## Crystals that contain niobium: shear modulus, volume per atom and minimum optical phonon frequency

Using PBEsol in the unnamed plane-wave code, we calculated the shear modulus, volume per atom and minimum optical phonon frequency of 16 crystals that contain niobium, and the results are listed below.

| crystal | structure | shear modulus (GPa) | volume per atom (Å³) | min. optical phonon at Γ (cm⁻¹) |
|---|---|---|---|---|
| NbMo3N4 | P-6m2 | 235.10 | 10.01 | 132 |
| TiNbMo2N4 | P3m1 | 215.71 | 9.92 | 133 |
| TaNb3N4 | Imm2 | 215.29 | 10.44 | 155 |
| Nb5CN4 | I4/m | 151.44 | 10.63 | 89 |
| NbMo2N3 | I4/mmm | 136.86 | 10.27 | -74 |
| K2NbRuO6 | Fm-3m | 117.74 | 12.01 | 181 |
| Nb3AsP2 | C2 | 110.33 | 16.08 | 133 |
| Ti2NbGe6 | C222 | 108.73 | 15.59 | 98 |
| KSrNb2O6 | P4/mmm | 107.22 | 12.81 | 92 |
| NbMo2 | P-3m1 | 103.89 | 15.95 | 204 |
| NbAlCuRh | P4mm | 92.57 | 13.97 | 147 |
| TaNb2Mo3 | P4/mmm | 91.18 | 16.30 | 77 |
| Sc2TaNbO8 | P2 | 69.99 | 11.53 | 125 |
| NbWSi2C4 | P3m1 | 54.17 | 11.72 | 80 |
| TiNbGe2 | Amm2 | 43.82 | 16.19 | 90 |
| ScNbS4 | I-4 | 5.26 | 26.93 | 65 |

In most cases, the crystals with a higher shear modulus show a smaller volume per atom. Exceptions exist. For Nb3AsP2, the shear modulus is 110.33 GPa and the volume per atom 16.08 Å³, for Sc2TaNbO8 they are 69.99 GPa and 11.53 Å³, so the shear modulus of Nb3AsP2 is higher while its volume per atom is larger. Ti2NbGe6 and NbWSi2C4 are another exception: Ti2NbGe6 has the higher shear modulus (108.73 GPa against 54.17 GPa), yet its volume per atom is larger (15.59 Å³ against 11.72 Å³). At the top end of the volume per atom range sits ScNbS4 with 26.93 Å³, and at the bottom end sits TiNbMo2N4 with 9.92 Å³. A mean volume per atom of 10.25 Å³ applies to the 5 crystals that contain nitrogen, against 15.37 Å³ for all other entries. In the phonon table, a negative frequency stands for an imaginary one. It means the structure is not stable in this form.